### Computed values of mean nearest-neighbour distance and maximum zone-centre phonon frequency without LO shift for crystals of two elements

The following table gives the calculated mean nearest-neighbour distance and maximum zone-centre phonon frequency without LO shift of 10 crystals of two elements. The calculations were carried out with RPBE in SIESTA 5.4.2.

```
crystal	structure	mean nearest-neighbour distance (Å)	max. phonon at Γ, no LO shift (cm⁻¹)
LaAl4	I4/mmm	2.7710	366.6
YN	rock salt	2.4702	159.9
WSi2	P4/mmm	2.4406	481.4
ZrH2	I4/mmm	2.0965	1271.8
Na2O	Pn-3m	2.2158	399.4
CaHg5	P6/mmm	3.0465	169.6
TiC	rock salt	2.1814	496.1
SrAl4	I4/mmm	2.8208	357.1
RuMo	P4/mmm	2.7658	203.3
ScB2	P6/mmm	2.0630	751.0
```

Of all entries, the mean nearest-neighbour distance of CaHg5 is the largest, with 3.0465 Å. The mean nearest-neighbour distance of ScB2 is the smallest, with 2.0630 Å. In general, a larger mean nearest-neighbour distance is accompanied by a lower maximum zone-centre phonon frequency without LO shift, although the relation is not strict. Comparison of SrAl4 with YN shows a departure from this pattern. The mean nearest-neighbour distance of SrAl4 is larger (2.8208 Å compared with 2.4702 Å), whereas its maximum zone-centre phonon frequency without LO shift is higher (357.1 cm⁻¹ compared with 159.9 cm⁻¹). Although ZrH2 and ScB2 hardly differ in the mean nearest-neighbour distance, at 2.0965 Å and 2.0630 Å, a clear difference is seen in the maximum zone-centre phonon frequency without LO shift, at 1271.8 cm⁻¹ and 751.0 cm⁻¹.